## Films that contain sulfur compared by electron affinity and band gap

The table lists electron affinity and band gap for 12 films that contain sulfur. All values were calculated with RPBE in GPAW. Each crystal structure was first relaxed with PBEsol, then used in these calculations.

```
crystal          crystal structure    film  electron affinity (eV)  band gap (eV)
Na2S(001)                     Pnma   8.3 Å                     1.8          1.914
BaCSNCl(010)                P2_1/m   4.6 Å                     2.0          4.270
Zn4CdSe4S(100)                Imm2   4.0 Å                     3.0          2.702
ZrSO(001)                    P2_13   5.7 Å                     3.1          2.312
Zn4TeS3(11-20)                P3m1   7.8 Å                     3.3          2.192
PbS(110)                 rock salt  16.7 Å                     3.5          0.904
CdZnS2(11-20)                 P3m1   5.9 Å                     3.6          2.441
Zn6TeSe3S2(100)                 C2  17.9 Å                     3.6          1.764
Hg2SeS(11-20)                 P3m1   4.3 Å                     3.6          1.689
CuAgAs2S2(100)              Pmn2_1   5.7 Å                     3.7          1.088
In2SeS(100)                 Pmn2_1   4.0 Å                     4.0          1.344
Sn2SeS(100)                 Pmn2_1   6.2 Å                     4.1          0.654
```

There is a tendency here. Crystals with a larger electron affinity mostly show a smaller band gap. Not every crystal fits. CdZnS2(11-20) has a larger electron affinity than Na2S(001) (3.6 eV against 1.8 eV), but a larger band gap (2.441 eV against 1.914 eV). Another case goes against the trend. Compare Zn6TeSe3S2(100) with PbS(110). For electron affinity, Zn6TeSe3S2(100) leads with 3.6 eV, while PbS(110) has 3.5 eV. For band gap, the order does not follow: Zn6TeSe3S2(100) has 1.764 eV, PbS(110) has 0.904 eV, so the value for Zn6TeSe3S2(100) is larger. The 5 crystals that contain selenium have a mean electron affinity of 3.7 eV. The others average 3.0 eV.